## Calculated lattice parameter a and formation energy of crystals of space group Pm that contain gold

The table lists the lattice parameter a and formation energy of 6 crystals of space group Pm that contain gold, calculated with r2SCAN in the unnamed plane-wave code.

| crystal | a (Å) | formation energy (eV/atom) |
|---|---|---|
| Ca3Ag2AuSb2P | 7.3481 | −0.8359 |
| Al2AgAu | 6.4807 | −0.2071 |
| Y2Au2SO3 | 6.3190 | −2.1296 |
| Ag5AuSn2 | 5.1590 | −0.0062 |
| In2AgAu5O4 | 5.0433 | −0.1574 |
| CuAg3Au2Sn2 | 5.0326 | 0.0020 |

The largest lattice parameter a in the table belongs to Ca3Ag2AuSb2P, at 7.3481 Å, and the smallest lattice parameter a to CuAg3Au2Sn2, at 5.0326 Å. A larger lattice parameter a generally goes with a lower formation energy, although not in every case. A departure from this pattern appears for Ca3Ag2AuSb2P and Y2Au2SO3. The lattice parameter a is larger for Ca3Ag2AuSb2P (7.3481 Å) than for Y2Au2SO3 (6.3190 Å), yet the formation energy is higher for Ca3Ag2AuSb2P (−0.8359 eV/atom) than for Y2Au2SO3 (−2.1296 eV/atom).